We report the lattice parameter a and density of states near the Fermi level of 11 crystals of the NiAs type. All values were computed with LDA in VASP 6.6.1.

| crystal | a (Å) | DOS within 0.2 eV of the Fermi level (states/eV per atom) |
|---|---|---|
| MoC | 2.88 | 0.357 |
| MoP | 3.19 | 0.419 |
| FeS | 3.27 | 1.037 |
| NbAs | 3.38 | 0.489 |
| CoSe | 3.53 | 0.883 |
| GaP | 3.54 | 0.357 |
| SiGe | 3.70 | 0.346 |
| ZnSe | 3.72 | 0.166 |
| PdSb | 4.06 | 0.430 |
| SmTe | 4.39 | 4.975 |
| AlSn | 4.40 | 0.440 |

In this set, the density of states near the Fermi level does not follow the lattice parameter a in any clear way.